Gap between filled and empty levels and substitution energy of vanadium-doped crystals

The table lists the gap between filled and empty levels and substitution energy of 18 vanadium-doped crystals. The values were calculated with r2SCAN in VASP.

| crystal | crystal structure | defect | gap between filled and empty levels (eV) | substitution energy (eV) |
|---|---|---|---|---|
| Ge2SnO6 | C2/c | V-doped, cell of 36 atoms | 0.9 | −2.10 |
| TaNbO5 | P1 | V-doped, cell of 42 atoms | 2.8 | 1.90 |
| CaMoO4 | I4_1/a | V-doped, cell of 48 atoms | 0.0 | 1.40 |
| TaAs | I4_1md | V-doped, cell of 36 atoms | 0.0 | 0.37 |
| PbTe | rock salt | V-doped, cell of 32 atoms | 0.7 | 0.60 |
| GaP | zinc blende | V-doped, cell of 54 atoms | 1.1 | 0.64 |
| SrTiO3 | I4/mcm | V-doped, cell of 40 atoms | 0.2 | 5.22 |
| CaTiO3 | Pnma | V-doped, cell of 40 atoms | 0.5 | 2.26 |
| GaN | zinc blende | V-doped, cell of 32 atoms | 0.5 | 0.02 |
| ZnCd3Se4 | P-43m | V-doped, cell of 32 atoms | 0.0 | 0.89 |
| Ba2HfO4 | I4/mmm | V-doped, cell of 35 atoms | 1.1 | 3.59 |
| TaP | I4_1md | V-doped, cell of 36 atoms | 0.0 | 0.52 |
| Cu2SiS3 | Cc | V-doped, cell of 36 atoms | 0.1 | −0.88 |
| W3MoO12 | Pmm2 | V-doped, cell of 32 atoms | 0.0 | 1.76 |
| Sr2ZnMoO6 | I4/m | V-doped, cell of 40 atoms | 0.0 | 0.98 |
| Ta3N5 | Cmcm | V-doped, cell of 48 atoms | 1.4 | 1.62 |
| BPO4 | I-4 | V-doped, cell of 30 atoms | 3.8 | 0.26 |
| SiC | wurtzite | V-doped, cell of 36 atoms | 0.0 | 2.16 |

The substitution energy of V-doped SrTiO3 is 5.22 eV. This is the highest value in the table. The substitution energy of V-doped Ge2SnO6 is the lowest, at −2.10 eV. No clear link between the substitution energy and the gap between filled and empty levels appears in these data.